Data for indium vacancies: defect formation energy and outward shift of the neighbours

Listed here are the defect formation energy and outward shift of the neighbours of 10 indium vacancies, each value calculated with PET-OMat-S in UPET 0.3.1.

```
crystal      crystal structure                                                                              defect  defect formation energy (eV)  mean outward shift of neighbours (Å)
LiTi2InO6                   R3                                                        In vacancy, cell of 39 atoms                         7.893                                  0.13
GaIn2Cu3Se6              P-4m2                                                        In vacancy, cell of 23 atoms                         2.574                                 -0.18
In4Sb3P                   Pmm2                                 In vacancy (next to 1 P and 3 Sb), cell of 31 atoms                         2.382                                 -0.39
InGaZnO4                   R3m                                                        In vacancy, cell of 27 atoms                         8.131                                  0.24
In2AsN                     R3m  In vacancy (3-fold site), −2% biaxial strain in the (0001) plane, cell of 27 atoms                         2.194                                  0.41
InAlN2                    P3m1                                                        In vacancy, cell of 35 atoms                         5.713                                  0.05
InSb                     I-4m2                                                        In vacancy, cell of 31 atoms                         0.653                                 -0.01
GaIn4As5                   R3m                                          In vacancy (site 2 of 4), cell of 29 atoms                         2.958                                 -0.28
AlInIr6                 P4/mmm                                                        In vacancy, cell of 31 atoms                         1.958                                 -0.13
GaInAsP                   P3m1                                                        In vacancy, cell of 35 atoms                         2.407                                 -0.42
```

Of the crystals listed, the In vacancy in InGaZnO4 has the highest defect formation energy (8.131 eV) and the In vacancy in InSb the lowest defect formation energy (0.653 eV). In these data the defect formation energy shows no clear dependence on the outward shift of the neighbours.